**Films that contain silicon: band gap, electron affinity and ionisation energy**

For 7 films that contain silicon I calculated band gap, electron affinity and ionisation energy with PBE. The runs were done in VASP 6.6.1, and the results are in the table. Geometries come from an earlier relaxation with PBEsol.

```
crystal	crystal structure	film	band gap (eV)	electron affinity (eV)	ionisation energy (eV)
Si3Ge(100)	Fmm2	11.7 Å, H-capped	0.814	3.733	4.55
SiGe(10-10)	wurtzite	10.2 Å, H-capped	0.828	3.589	4.42
SiGe5(100)	Imm2	8.0 Å, H-capped	1.137	3.342	4.48
ZnSiN2(11-20)	R-3m	8.5 Å	1.313	3.942	5.25
Si2Ge3Sn(11-20)	P3m1	6.1 Å, H-capped	1.466	3.216	4.68
SiGe4Sn(100)	Imm2	4.1 Å, H-capped	1.488	3.364	4.85
LaTaSi2O8(100)	I-4m2	6.9 Å	3.230	3.983	7.21
```

Crystals with a larger band gap tend to have a higher ionisation energy as well, though not without exceptions. SiGe(10-10) and Si3Ge(100) do not fit the tendency. The band gap of SiGe(10-10) is larger (0.828 eV against 0.814 eV), while its ionisation energy is lower (4.42 eV against 4.55 eV). The largest band gap in the table belongs to LaTaSi2O8(100) (3.230 eV), the smallest to Si3Ge(100) (0.814 eV).